For 10 crystals that contain barium, the table gives the elastic constant C33, Poisson's ratio, maximum zone-centre phonon frequency without LO shift and longitudinal speed of sound. The values come from calculations with PBEsol, carried out in GPAW.

| crystal | structure | C33 (GPa) | Poisson's ratio | max. phonon at Γ, no LO shift (cm⁻¹) | longitudinal speed of sound (km/s) |
|---|---|---|---|---|---|
| Ba3Ge2 | P4_32_12 | 61.2 | 0.2783 | 191 | 3.1 |
| BaNa2S2 | P-3m1 | 57.9 | 0.2572 | 220 | 4.6 |
| Ba2TiPbO6 | P4mm | 165.6 | 0.2484 | 714 | 5.6 |
| BaAg2S2 | P-3m1 | 105.0 | 0.3656 | 258 | 3.8 |
| BaMg2As2 | P-3m1 | 91.5 | 0.2115 | 266 | 4.8 |
| BaSrTiO4 | I4mm | 202.5 | 0.2763 | 553 | 6.2 |
| Ba3GeSe4 | P4/mmm | 99.2 | 0.2709 | 192 | 3.8 |
| Ba3Si2 | P4_32_12 | 63.0 | 0.2762 | 342 | 3.5 |
| Ba2AsCl | R-3m | 33.5 | 0.2574 | 151 | 3.3 |
| BaAgBi | P6_3/mmc | 45.5 | 0.2417 | 130 | 3.1 |

Where the longitudinal speed of sound is higher, the maximum zone-centre phonon frequency without LO shift is usually higher too. One exception is BaNa2S2. Its longitudinal speed of sound of 4.6 km/s exceeds the 3.5 km/s of Ba3Si2, but its maximum zone-centre phonon frequency without LO shift (220 cm⁻¹) is lower than that of Ba3Si2 (342 cm⁻¹).